## Films that contain oxygen: calculated band gap, electron affinity and ionisation energy

We calculated the band gap, electron affinity and ionisation energy of 10 films that contain oxygen at the HSE06@PBE level with GPAW 26.7.0. The values are listed in the table below. All calculations used structures that had been relaxed beforehand with r2SCAN.

```
crystal        crystal structure    film  band gap (eV)  electron affinity (eV)  ionisation energy (eV)
Ga2O3(001)                  C2/m  22.6 Å            2.9                    5.21                    8.12
HfGeO4(010)                 Cmmm   6.6 Å            3.9                    4.92                    8.81
La2SO2(11-20)              P-3m1   4.0 Å            3.9                    1.36                    5.28
BaO2(001)                 I4/mmm   6.9 Å            4.2                    1.49                    5.66
TaNbO5(010)               P2_1/m   5.7 Å            4.2                    3.10                    7.34
Li2O(111)           antifluorite   7.9 Å            4.3                    0.91                    5.20
LiHC2O2(010)                 P-1   9.4 Å            4.5                    2.75                    7.25
CdHClO(11-20)             P6_3mc   7.3 Å            4.6                    3.79                    8.40
MgO(001)               rock salt   4.2 Å            4.9                    1.60                    6.53
HfO2(100)                 Pca2_1  10.4 Å            6.0                    2.34                    8.33
```

Ga2O3(001) shows the largest electron affinity of all entries, 5.21 eV. At the other end of the range lies Li2O(111), with 0.91 eV. There is a broad tendency for the ionisation energy to increase with the electron affinity: entries with a larger electron affinity mostly show a higher ionisation energy. Ga2O3(001) and CdHClO(11-20) provide a counterexample. The electron affinity of Ga2O3(001) is larger (5.21 eV against 3.79 eV), but the ionisation energy of Ga2O3(001) is lower (8.12 eV against 8.40 eV).